Point defects in crystals that contain cadmium compared by maximum gap near the Fermi level and change in volume per atom

The table below lists the maximum gap near the Fermi level and change in volume per atom of 14 point defects in crystals that contain cadmium, all calculated with r2SCAN in VASP.

| crystal | crystal structure | defect | max. gap near the Fermi level (eV) | change in volume (%) |
|---|---|---|---|---|
| Cd2HgTe2S | P3m1 | I-doped, cell of 24 atoms | 0.21 | 1.9 |
| CdTe | zinc blende | Fe-doped, cell of 32 atoms | 0.55 | -1.4 |
| SrCd2As2 | P-3m1 | Ba-doped, cell of 30 atoms | 0.65 | 1.2 |
| ZnCdSnO4 | Pmma | 6.25% Cl | 0.75 | 3.7 |
| CdAs2 | I4_122 | Na-doped, cell of 24 atoms | 0.77 | 1.6 |
| Cd4TeS3 | P-43m | As-doped, cell of 32 atoms | 0.80 | 0.5 |
| Cd2SeS | R3m | Br-doped, +0.5% biaxial strain in the (0001) plane, cell of 28 atoms | 1.03 | 1.9 |
| Cd3HgS4 | Amm2 | Al-doped, cell of 32 atoms | 1.12 | -0.9 |
| AlCdAsSe | R3m | Sn-doped, cell of 28 atoms | 1.23 | 2.9 |
| Mg2Zn2CdO5 | Cm | 16.7% Y | 1.58 | 3.7 |
| CdS | wurtzite | Lu-doped, cell of 36 atoms | 1.70 | 1.6 |
| Zn2BeCd3S6 | P3m1 | Al-doped, cell of 36 atoms | 1.72 | -0.5 |
| Al4CdO7 | C2/c | 6.25% Hg | 2.71 | 2.2 |
| CsCdF3 | cubic perovskite | Al-doped, cell of 35 atoms | 4.02 | -1.5 |

The change in volume per atom does not follow the maximum gap near the Fermi level in any recognisable way in this set. No crystal in the table exceeds Al-doped CsCdF3 in maximum gap near the Fermi level (4.02 eV), and none falls below I-doped Cd2HgTe2S (0.21 eV).